### Crystals that contain silicon compared by Debye temperature, elastic constant C13 and mean nearest-neighbour distance

In this section we look at 11 crystals that contain silicon, whose Debye temperature, elastic constant C13 and mean nearest-neighbour distance were calculated with MACE-MPA-0 in MACE 0.3.16 and are given in the table below.

| crystal | elastic Debye temperature (K) | C13 (GPa) | mean nearest-neighbour distance (Å) |
|---|---|---|---|
| CuSiO3 (R3c) | 702.82 | 118.0 | 1.84 |
| Mg4SiGeO8 (P3m1) | 602.44 | 58.1 | 1.82 |
| NbSiCN (P4/mmm) | 562.99 | 199.2 | 2.18 |
| WMoSi2Ge2 (P4/mmm) | 550.78 | 89.7 | 2.64 |
| ScSiO (R-3m) | 498.80 | 45.6 | 2.20 |
| ZnCdSi2O6 (R3) | 492.65 | 36.8 | 1.86 |
| ZnSiP2 (P-4m2) | 428.51 | 71.2 | 2.32 |
| Ni2IrSi6 (I4/mmm) | 374.26 | 152.3 | 2.38 |
| ZrTaSiC (R3m) | 323.03 | 102.0 | 2.36 |
| Hf4WSi5 (R-3m) | 279.06 | 106.8 | 2.62 |
| SiSn2Pb (R3m) | 143.58 | 27.6 | 2.68 |

We can see a general tendency here: where the Debye temperature is higher, the mean nearest-neighbour distance is mostly smaller. WMoSi2Ge2 is one case that doesn't fit. Its Debye temperature of 550.78 K is higher than the 428.51 K of ZnSiP2. Its mean nearest-neighbour distance of 2.64 Å is larger than the 2.32 Å of ZnSiP2. The mean nearest-neighbour distance ranges from 1.82 Å for Mg4SiGeO8 up to 2.68 Å for SiSn2Pb.